Change in volume per atom and distance to the site's neighbours for a set of point defects in crystals that contain tantalum

Below are calculated values of change in volume per atom and distance to the site's neighbours for 10 point defects in crystals that contain tantalum. The calculations used PBE+D3(BJ) in VASP.

```
crystal	crystal structure	defect	change in volume (%)	mean distance to neighbours (Å)
TaSbSe2S2	P-6m2	25% I	5.718	3.238
TaMoTe2S2	P-6m2	Br-doped, cell of 24 atoms	1.263	2.626
TaMoSeS3	P3m1	As-doped, cell of 24 atoms	-0.790	2.565
TaMoSe4	P-6m2	W-doped, cell of 24 atoms	-1.194	2.547
TaSe2	CdI2 type	Ti-doped, −3% biaxial strain in the (0001) plane, cell of 27 atoms	-0.526	2.531
TaMoTe2Se2	Cm	Cl-doped, cell of 24 atoms	0.000	2.516
Ta2CuS4	P3m1	P-doped, cell of 28 atoms	-0.065	2.454
TaW3Se8	P-6m2	12.5% P	-1.742	2.415
TaMoS4	P-6m2	Re-doped, −1.2% biaxial strain in the (0001) plane, cell of 24 atoms	-1.458	2.395
TaMoTeS3	P3m1	N-doped, cell of 24 atoms	-0.906	2.038
```

The distance to the site's neighbours and the change in volume per atom tend to rise together. Some crystals do not follow this. Compare As-doped TaMoSeS3 with Cl-doped TaMoTe2Se2. The distance to the site's neighbours of As-doped TaMoSeS3 is larger, at 2.565 Å versus 2.516 Å. Its change in volume per atom, at -0.790 % versus 0.000 %, is smaller all the same. Of all entries, TaSbSe2S2 with 25% I shows the largest change in volume per atom (5.718 %). The smallest change in volume per atom belongs to TaW3Se8 with 12.5% P (-1.742 %).